Calculated with SevenNet-0 in SevenNet: density and mean nearest-neighbour distance for 11 crystals that contain boron. Mean atomic mass is taken from the formula alone.

```
crystal           mean atomic mass (u)  density (g/cm³)  mean nearest-neighbour distance (Å)
AlBN2 (R3m)                         16             3.32                                 1.64
MgTiB2O6 (R-3)                      19             3.36                                 1.52
BP (wurtzite)                       21             2.95                                 1.96
AlGaB2N4 (Cm)                       22             4.31                                 1.67
Al3In2BN6 (Cm)                      34             4.90                                 1.85
LaB2C2 (P4/mbm)                     37             5.28                                 1.80
Ni3B (Pnma)                         47             8.25                                 2.02
Sc3InB (Pm-3m)                      52             4.16                                 2.55
AlIn3BP5 (Cm)                       54             4.14                                 2.28
Hf2TaNbB8 (Pmmm)                    60            10.32                                 2.03
ZrHfB2 (P4/mmm)                     73             8.35                                 2.44
```

Crystals with a higher density mostly have a higher mean atomic mass, with some exceptions. Al3In2BN6 and AlIn3BP5 go against this: Al3In2BN6 has the higher density (4.90 g/cm³ against 4.14 g/cm³) but the lower mean atomic mass (34 u against 54 u).

The lower density of AlIn3BP5 comes from a larger volume per atom (21.5 Å³, against 11.5 Å³ for Al3In2BN6), which more than makes up for its heavier atoms. Ni3B and ZrHfB2 have nearly equal density (8.25 g/cm³, 8.35 g/cm³) but clearly different mean atomic mass (47 u, 73 u). The highest density belongs to Hf2TaNbB8 (10.32 g/cm³), the lowest density to BP (2.95 g/cm³). Some of these crystals exist only on paper, and calculations of this kind do not show which ones can be made.